Mean nearest-neighbour distance and Fermi velocity in crystals of space group Cmcm

This table covers 13 crystals of space group Cmcm. It gives their mean nearest-neighbour distance and Fermi velocity, calculated with LDA. The program was VASP 6.6.1.

<table>
<tr><th>crystal</th><th>mean nearest-neighbour distance (Å)</th><th>mean Fermi velocity (×10⁵ m/s)</th></tr>
<tr><td>HfB</td><td>2.1780</td><td>3.97</td></tr>
<tr><td>Al</td><td>2.7576</td><td>12.41</td></tr>
<tr><td>CoB</td><td>1.9334</td><td>3.45</td></tr>
<tr><td>BaSn</td><td>3.2429</td><td>3.18</td></tr>
<tr><td>ThIr</td><td>2.8784</td><td>6.19</td></tr>
<tr><td>WB</td><td>2.0773</td><td>6.65</td></tr>
<tr><td>TiB</td><td>2.0585</td><td>3.59</td></tr>
<tr><td>VB</td><td>1.9846</td><td>3.98</td></tr>
<tr><td>NbB</td><td>2.1238</td><td>6.03</td></tr>
<tr><td>Co</td><td>2.3415</td><td>2.73</td></tr>
<tr><td>NiB</td><td>1.9202</td><td>4.92</td></tr>
<tr><td>ThAl</td><td>2.8633</td><td>3.56</td></tr>
<tr><td>CaSn</td><td>3.0304</td><td>4.14</td></tr>
</table>

Sorting by mean nearest-neighbour distance gives no clear order in the Fermi velocity.